Computed density, formation energy and mean nearest-neighbour distance for crystals of space group R3m

These are calculated values, not measured ones: density, formation energy and mean nearest-neighbour distance for 12 crystals of space group R3m, computed with PBEsol using GPAW.

| crystal | density (g/cm³) | formation energy (eV/atom) | mean nearest-neighbour distance (Å) |
|---|---|---|---|
| Cs2PbI3Cl3 | 4.57 | -1.228 | 2.966 |
| ScNbCS | 5.44 | -1.167 | 2.310 |
| Y2Pt2SiTe | 9.04 | -1.094 | 2.700 |
| RuBiO3 | 9.47 | -0.887 | 2.044 |
| AlTlSeS | 6.54 | -0.737 | 2.667 |
| CoPdSeO | 7.83 | -0.345 | 2.057 |
| In2Ni3PBr | 7.52 | -0.278 | 2.330 |
| NbWC | 12.31 | -0.272 | 2.127 |
| Li5AlAgSn | 3.57 | -0.258 | 2.734 |
| InAgPI | 6.63 | -0.138 | 2.750 |
| CuBiPI | 7.10 | -0.109 | 2.700 |
| GeTe | 6.40 | -0.106 | 2.831 |

The density and the mean nearest-neighbour distance tend to move in opposite directions in this table. Y2Pt2SiTe has a higher density than ScNbCS (9.04 g/cm³ vs. 5.44 g/cm³), yet the mean nearest-neighbour distance of Y2Pt2SiTe is larger: 2.700 Å vs. 2.310 Å.